## Minimum direct gap and formation energy of crystals that contain tin

We consider 10 crystals that contain tin. Their minimum direct gap and formation energy were calculated with GPAW at the PBE level and are listed below. The column with the mean atomic mass requires no calculation, since it is determined by the formula alone.

```
crystal              minimum direct gap (eV)  mean atomic mass (u)  formation energy (eV/atom)
KTlSnF6 (P3m1)                           4.8                    53                     -2.4912
SrHf2SnO6 (Amm2)                         3.4                    66                     -2.8706
TiSn3O8 (C222)                           2.4                    44                     -1.9331
GeSnSb4S8 (P1)                           1.4                    67                     -0.2434
Ba2Sn3PbO9 (P4/mmm)                      1.3                    65                     -1.8881
HfCd2SnO6 (I4/m)                         1.1                    62                     -1.8350
Cd3SnSe2S2 (P3m1)                        0.9                    85                     -0.5181
Si4Sn (Cm)                               0.5                    46                      0.0897
Cu2SnO3 (Cc)                             0.4                    49                     -0.7416
GeSn5N8 (I-4)                            0.3                    56                      0.3247
```

In general, a higher formation energy goes together with a smaller minimum direct gap. Not every pair follows this pattern. For GeSnSb4S8 the formation energy is -0.2434 eV/atom and for HfCd2SnO6 it is -1.8350 eV/atom, so GeSnSb4S8 has the higher formation energy, yet the minimum direct gap of GeSnSb4S8, 1.4 eV, is larger than the 1.1 eV of HfCd2SnO6. The highest formation energy is found for GeSn5N8 and the lowest for SrHf2SnO6.